Calculated values: effective hole mass, mean nearest-neighbour distance and band gap of crystals that contain zinc

We calculated the effective hole mass, mean nearest-neighbour distance and band gap of 8 crystals that contain zinc with HSE06 in the unnamed code. The table collects the results.

| crystal | structure | hole mass (mₑ) | mean nearest-neighbour distance (Å) | band gap (eV) |
|---|---|---|---|---|
| Zn2Sn2Sb3P | C2 | 0.1 | 2.54 | 0.6 |
| ZnSnSbP | Cc | 0.1 | 2.50 | 0.9 |
| Zn2Sn2SbP3 | C2 | 0.2 | 2.46 | 1.1 |
| Ba3ZnP2O | P4/mmm | 0.4 | 2.49 | 1.2 |
| ZnCd2O3 | Cmc2_1 | 0.5 | 2.05 | 1.4 |
| ZnTe | zinc blende | 0.2 | 2.66 | 2.2 |
| ZnO | P6_3mc | 0.7 | 1.98 | 2.4 |
| MgZnSe2 | R3m | 0.4 | 2.50 | 2.7 |

- The band gap is largest for MgZnSe2 (2.7 eV) and smallest for Zn2Sn2Sb3P (0.6 eV).
- A larger effective hole mass mostly goes with a larger band gap.
- One exception is Ba3ZnP2O, whose effective hole mass (0.4 mₑ) is larger than that of ZnTe (0.2 mₑ) while its band gap (1.2 eV) is smaller than that of ZnTe (2.2 eV).
- For the 4 crystals that contain phosphorus, the mean band gap is 0.9 eV, compared with 2.2 eV for the rest.

These calculations do not show whether all of these crystals can be made, and some exist only on paper.